Listed are 11 crystals that contain magnesium together with their band gap and effective electron mass. The numbers come from calculations with GLLB-SC, run in GPAW 26.7.0. The crystal structures were relaxed beforehand with LDA, a different method from the one used for the values here. No calculation is behind the mean atomic mass. It is fixed by the composition given in the formula.

<table>
<tr><th>crystal</th><th>structure</th><th>band gap (eV)</th><th>mean atomic mass (u)</th><th>electron mass (mₑ)</th></tr>
<tr><td>MgCd2HgTe4</td><td>Pm</td><td>1.3</td><td>120</td><td>0.1</td></tr>
<tr><td>Mg3Cd4HgTe8</td><td>Pm</td><td>1.8</td><td>109</td><td>0.1</td></tr>
<tr><td>MgPbTeSe</td><td>P3m1</td><td>1.8</td><td>110</td><td>0.5</td></tr>
<tr><td>MgHgS2</td><td>R3m</td><td>1.9</td><td>72</td><td>0.2</td></tr>
<tr><td>MgPbSe2</td><td>P3m1</td><td>2.0</td><td>97</td><td>0.5</td></tr>
<tr><td>MgZn3Cd2Se6</td><td>P31m</td><td>2.3</td><td>77</td><td>0.1</td></tr>
<tr><td>Mg2Zn3CdSe6</td><td>P31m</td><td>2.8</td><td>69</td><td>0.2</td></tr>
<tr><td>Mg3Cd4HgS8</td><td>Pm</td><td>2.8</td><td>61</td><td>0.2</td></tr>
<tr><td>KMgSb</td><td>P4/nmm</td><td>2.8</td><td>62</td><td>0.3</td></tr>
<tr><td>MgZnSe2</td><td>P6_3mc</td><td>3.1</td><td>62</td><td>0.2</td></tr>
<tr><td>MgZnSe2</td><td>R3m</td><td>3.1</td><td>62</td><td>0.2</td></tr>
</table>

Averaged over the 3 crystals that contain tellurium, the band gap is 1.6 eV, compared with 2.6 eV for the rest. As a rough rule in this set, the higher the mean atomic mass, the smaller the band gap, with some pairs breaking the pattern. Compare MgZnSe2 (P6_3mc) with Mg3Cd4HgS8. The mean atomic mass is 62 u for MgZnSe2 (P6_3mc) and 61 u for Mg3Cd4HgS8, so MgZnSe2 (P6_3mc) has the higher mean atomic mass. Even so, its band gap is larger: 3.1 eV against 2.8 eV.